Calculated ionisation energy, electron affinity and minimum direct gap of films with (110) faces

For 14 films with (110) faces, the ionisation energy, electron affinity and minimum direct gap were calculated with HSE06, using the unnamed code, and the results are collected in the following table. Prior to these calculations, all structures were relaxed with PBEsol.

```
crystal          crystal structure                    film  ionisation energy (eV)  electron affinity (eV)  minimum direct gap (eV)
TiPtGe(110)           half-Heusler                  10.5 Å                    4.47                     4.1                      0.5
Ca3CdO4(110)                P4/mmm                  11.9 Å                    4.90                     1.7                      3.6
GaP(110)               zinc blende                  15.4 Å                    5.78                     4.0                      2.4
BaSrBiCl(110)               P4/mmm                   9.9 Å                    3.46                     2.5                      0.9
Cu4SeO(110)                  P-43m                  13.2 Å                    5.87                     4.5                      1.5
PbS(110)                 rock salt                  14.6 Å                    4.51                     4.0                      0.5
Ti2Ni2SiGe(110)                  –  8 Å, Si at the surface                    4.14                     3.7                      0.4
AlP(110)               zinc blende                   9.7 Å                    6.25                     4.6                      2.0
TiNiGe(110)                      –  8 Å, Ge at the surface                    4.26                     3.8                      0.5
BaTiS4(110)                   C2/c                  12.7 Å                    5.37                     3.1                      2.3
YNiBi(110)            half-Heusler                   9.0 Å                    3.52                     3.2                      0.3
HfO2(110)                        –  11 Å, O at the surface                    6.61                     1.4                      5.3
CuCl(110)              zinc blende                  11.2 Å                    6.57                     3.5                      3.2
TiO2(110)                 I4_1/amd                   4.0 Å                    6.99                     3.5                      3.5
```

A higher ionisation energy is, for the most part, accompanied by a larger minimum direct gap. AlP(110) departs from this tendency. Its ionisation energy is higher than that of Ca3CdO4(110) (6.25 eV against 4.90 eV), yet its minimum direct gap is smaller (2.0 eV against 3.6 eV). Another such case is that of TiPtGe(110) and BaSrBiCl(110). The ionisation energy of TiPtGe(110), 4.47 eV, is higher than that of BaSrBiCl(110), 3.46 eV, whereas the minimum direct gap of TiPtGe(110) (0.5 eV) is smaller than that of BaSrBiCl(110) (0.9 eV). A mean ionisation energy of 3.97 eV is found for the 3 crystals that contain nickel, as against 5.53 eV for the rest of the table. For HfO2(110) and CuCl(110) the ionisation energy is practically the same (6.61 eV and 6.57 eV), whereas the minimum direct gap is not (5.3 eV and 3.2 eV).